Here we look at 13 point defects in crystals that contain gallium. For each one, the table gives the distance to the site's neighbours and change in volume per atom, calculated with CHGNet 0.3.0 using the chgnet package.

| crystal | crystal structure | defect | mean distance to neighbours (Å) | change in volume (%) |
|---|---|---|---|---|
| CaGaGeH | P3m1 | Zn-doped, cell of 36 atoms | 1.7080 | -0.683 |
| InGaZnO4 | R3m | Si-doped, cell of 28 atoms | 1.7765 | -1.378 |
| GaN | zinc blende | 6.25% Cr | 1.9465 | 0.366 |
| GaIn2N3 | P3m1 | Zn-doped, cell of 24 atoms | 2.0627 | -2.418 |
| AlGaO3 | C2/m | 25% Pb | 2.1339 | 6.151 |
| AlGa2In3P6 | Cm | N-doped, cell of 36 atoms | 2.1613 | -2.376 |
| AlGaInP3 | P3m1 | Si-doped, cell of 24 atoms | 2.3007 | -0.799 |
| GaInO3 | R3c | 25% Cd | 2.3307 | 1.158 |
| Al2Ga2As3P | Pm | 16.7% Si | 2.4432 | 0.142 |
| MnGaCo2 | Heusler | Ge-doped, cell of 32 atoms | 2.4593 | 0.067 |
| Ga3AsP2 | Cm | Se-doped, cell of 36 atoms | 2.5840 | 0.255 |
| Ga2CdTe4 | I-4 | Cu-doped, cell of 35 atoms | 2.5848 | -2.128 |
| BaMg14Ga | Amm2 | 1.79% Sn | 3.2557 | 0.056 |

In this table, the distance to the site's neighbours and the change in volume per atom do not seem to be related in any clear way.